Each row gives the calculated mean nearest-neighbour distance, formation energy and density of one of 10 crystals of three elements (LDA, the unnamed code).

```json
[
  {"crystal": "SiGeO4 (P6_3mc)", "mean nearest-neighbour distance (Å)": 1.62, "formation energy (eV/atom)": -2.407, "density (g/cm³)": 2.467},
  {"crystal": "AlAgO2 (P3m1)", "mean nearest-neighbour distance (Å)": 1.85, "formation energy (eV/atom)": -1.786, "density (g/cm³)": 5.853},
  {"crystal": "SiGe2C (R3m)", "mean nearest-neighbour distance (Å)": 2.04, "formation energy (eV/atom)": 0.439, "density (g/cm³)": 4.850},
  {"crystal": "GaAlAs2 (P-4m2)", "mean nearest-neighbour distance (Å)": 2.43, "formation energy (eV/atom)": -0.393, "density (g/cm³)": 4.619},
  {"crystal": "Ru2AsSe (Pmm2)", "mean nearest-neighbour distance (Å)": 2.45, "formation energy (eV/atom)": 0.082, "density (g/cm³)": 9.327},
  {"crystal": "Ti2Cu3Mo (P3m1)", "mean nearest-neighbour distance (Å)": 2.59, "formation energy (eV/atom)": 0.148, "density (g/cm³)": 7.980},
  {"crystal": "WSiGe (Cmme)", "mean nearest-neighbour distance (Å)": 2.59, "formation energy (eV/atom)": -0.217, "density (g/cm³)": 11.348},
  {"crystal": "NiAuSn8 (C222)", "mean nearest-neighbour distance (Å)": 2.69, "formation energy (eV/atom)": -0.141, "density (g/cm³)": 8.754},
  {"crystal": "Al10WMo (P312)", "mean nearest-neighbour distance (Å)": 2.71, "formation energy (eV/atom)": -0.211, "density (g/cm³)": 5.137},
  {"crystal": "W2MoSn6 (C222)", "mean nearest-neighbour distance (Å)": 2.86, "formation energy (eV/atom)": 0.306, "density (g/cm³)": 11.582}
]
```

Where the mean nearest-neighbour distance is larger, the density tends to be higher too. Compare Al10WMo and Ru2AsSe: the mean nearest-neighbour distance is 2.71 Å against 2.45 Å, so larger for Al10WMo, but the density of Al10WMo, 5.137 g/cm³, is lower than the 9.327 g/cm³ of Ru2AsSe. With mean nearest-neighbour distance 2.43 Å for GaAlAs2 and 2.45 Å for Ru2AsSe, the two are close, yet their densities differ clearly: 4.619 g/cm³ against 9.327 g/cm³. W2MoSn6 has the largest mean nearest-neighbour distance in the table, 2.86 Å, and SiGeO4 the smallest, 1.62 Å.